Films that contain silicon: ionisation energy and electron affinity

Listed here are 7 films that contain silicon and their ionisation energy and electron affinity, each value calculated by GPAW with PBE+D3. The input structures are PBEsol relaxed structures.

| crystal | crystal structure | film | ionisation energy (eV) | electron affinity (eV) |
|---|---|---|---|---|
| SiO2(0001) | P3_221 | 5.5 Å | 8.227 | 4.7 |
| SrAl2Si2(11-20) | P-3m1 | 8.4 Å | 3.651 | 3.2 |
| BeSiP2(11-20) | R3m | 9.0 Å | 5.165 | 5.1 |
| Si5C(100) | I-4m2 | 3.6 Å, H-capped | 4.274 | 3.3 |
| Si3N4(0001) | P6_3/m | 4.4 Å | 5.664 | 4.4 |
| SnSiO4(100) | Pmn2_1 | 8.9 Å | 6.376 | 5.8 |
| SiC(10-10) | NiAs type | 4.9 Å | 5.778 | 5.7 |

A higher ionisation energy generally goes with a larger electron affinity here, though not in every case. One exception: the ionisation energy of SiO2(0001) is higher than that of SiC(10-10), 8.227 eV against 5.778 eV, yet its electron affinity, 4.7 eV, is smaller than 5.7 eV. Ionisation energy is highest for SiO2(0001) (8.227 eV) and lowest for SrAl2Si2(11-20) (3.651 eV).